Table of elastic constant C33, elastic constant C44 and Debye temperature for crystals of three elements

Below are calculated values of elastic constant C33, elastic constant C44 and Debye temperature for 16 crystals of three elements. All calculations used WC in SIESTA 5.4.2.

\begin{tabular}{lrrrr}
\hline
crystal & structure & C33 (GPa) & C44 (GPa) & elastic Debye temperature (K) \\
\hline
Zr2N2O & I4/mmm & 277.6 & 14.7 & 377.2 \\
BaAg2Se2 & I4/mmm & 93.9 & 19.0 & 210.3 \\
YIn2N3 & P-3m1 & 313.6 & 85.1 & 503.9 \\
BaLi2O2 & I4\_1/amd & 136.7 & 28.5 & 371.2 \\
CaLiSb & P4/nmm & 51.8 & 31.3 & 311.1 \\
Sn2SeO3 & R-3m & 151.3 & 42.9 & 343.6 \\
LiBeAs & P4/nmm & 114.6 & 37.0 & 452.5 \\
Mg2TeSe & R3m & 65.5 & 10.5 & 205.9 \\
Li2NbF6 & P-31m & 105.4 & 46.1 & 451.8 \\
BaAu2Se2 & I4/mmm & 95.7 & 12.6 & 162.2 \\
AgInTe2 & I-42d & 56.2 & 19.3 & 155.6 \\
KYS2 & R-3m & 77.0 & 28.6 & 348.8 \\
InAlSb2 & I-42d & 72.1 & 32.1 & 234.3 \\
MgSnN2 & R-3m & 321.8 & 99.8 & 647.3 \\
LiYS2 & R-3m & 77.0 & 27.3 & 393.5 \\
HfGeO4 & I-4m2 & 234.5 & 38.0 & 401.0 \\
\hline
\end{tabular}

MgSnN2 has the highest elastic constant C44 in the table, 99.8 GPa, and Mg2TeSe the lowest, 10.5 GPa. Most crystals with a higher Debye temperature also show a higher elastic constant C44. The tendency does not hold for Zr2N2O and InAlSb2. Although Zr2N2O has the higher Debye temperature, 377.2 K against 234.3 K, its elastic constant C44 of 14.7 GPa is lower than the 32.1 GPa of InAlSb2. For the 3 crystals that contain nitrogen, the mean elastic constant C44 is 66.5 GPa, compared with 28.7 GPa for the others.